## Calculated distance to the site's neighbours and density of states near the Fermi level for point defects in crystals that contain iron

The numbers below are calculated, not measured. They give distance to the site's neighbours and density of states near the Fermi level for 14 point defects in crystals that contain iron, from LDA runs in VASP 6.6.1.

| crystal | crystal structure | defect | mean distance to neighbours (Å) | DOS within 0.4 eV of the Fermi level (states/eV per atom) |
|---|---|---|---|---|
| FeS | – | 5.56% Au, sheet | 2.40 | 0.5 |
| Ba2TaFeO6 | P4/mmm | 8.33% H | 2.09 | 0.2 |
| FePt3 | P4/mmm | Al-doped, cell of 32 atoms | 2.72 | 1.0 |
| TiFeCoRe | P4mm | 25% Hf | 2.79 | 1.4 |
| Fe2CoNiB4 | Pm | 6.25% Al | 2.19 | 0.6 |
| Fe7Co | Im-3m | Pt-doped, cell of 32 atoms | 2.48 | 1.1 |
| BaYFeCuO5 | P4mm | 20% N | 1.69 | 0.4 |
| CrAl2Fe | P4/mmm | Mo-doped, cell of 32 atoms | 2.77 | 0.9 |
| Fe2CoNi | P4/mmm | 12.5% Li | 2.55 | 1.2 |
| Fe11Si5 | Pm-3m | 20% Sb | 2.49 | 0.9 |
| Cr3Fe3Ir2 | P-6m2 | Pt-doped, cell of 24 atoms | 2.57 | 1.0 |
| Fe3Si | Fm-3m | Ge-doped, cell of 32 atoms | 2.40 | 1.0 |
| Fe2SiO4 | spinel | Nb-doped, cell of 28 atoms | 1.87 | 0.4 |
| InFeO3 | P6_3/mmc | 16.7% Cl | 2.66 | 0.6 |

Of all these crystals, TiFeCoRe with 25% Hf has the largest distance to the site's neighbours and BaYFeCuO5 with 20% N the smallest. The values are 2.79 Å and 1.69 Å. If you sort by density of states near the Fermi level, the distance to the site's neighbours mostly rises along with it. A higher density of states near the Fermi level tends to mean a larger distance to the site's neighbours. The trend breaks for Pt-doped Fe7Co and Mo-doped CrAl2Fe. Their densities of states near the Fermi level are 1.1 states/eV per atom and 0.9 states/eV per atom, their distances to the site's neighbours 2.48 Å and 2.77 Å. So Pt-doped Fe7Co has the higher density of states near the Fermi level but a smaller distance to the site's neighbours. There is a further exception in Ge-doped Fe3Si and InFeO3 with 16.7% Cl. Ge-doped Fe3Si has the higher density of states near the Fermi level (1.0 states/eV per atom against 0.6 states/eV per atom), but its distance to the site's neighbours of 2.40 Å is smaller than the 2.66 Å of InFeO3 with 16.7% Cl. Group the crystals by whether they contain oxygen. The 4 that do have a mean distance to the site's neighbours of 2.08 Å. The others come to 2.54 Å.